Calculated density of states near the Fermi level and change in volume per atom, point defects in crystals that contain tantalum

Here we collect density of states near the Fermi level and change in volume per atom of 9 point defects in crystals that contain tantalum, each value calculated with PBE using Quantum ESPRESSO 7.5.

| crystal | crystal structure | defect | DOS within 0.4 eV of the Fermi level (states/eV per atom) | change in volume (%) |
|---|---|---|---|---|
| TaCrMoC3 | P3m1 | 25% V, +1% biaxial strain in the (0001) plane | 0.516 | -0.457 |
| TiTaSiGe | Pmm2 | 25% Al | 0.507 | -0.011 |
| ZrTaSi2 | R-3m | Mo-doped, cell of 28 atoms | 0.457 | -2.194 |
| TaVC2 | R-3m | 25% Mo | 0.422 | 1.699 |
| Ta4NbC5 | I4/mmm | 20% N | 0.342 | -0.711 |
| ZrTa4C5 | R-3m | 25% W | 0.336 | -1.328 |
| HfTaAlC | P-3m1 | In-doped, cell of 32 atoms | 0.328 | 1.020 |
| Ta3AlC2 | P6_3/mmc | 16.7% W | 0.320 | -0.786 |
| ZrTa2Nb3N6 | Amm2 | 8.33% O | 0.255 | 0.381 |

The change in volume per atom is largest for TaVC2 with 25% Mo (1.699 %) and smallest for Mo-doped ZrTaSi2 (-2.194 %). The change in volume per atom does not follow the density of states near the Fermi level in any clear way here.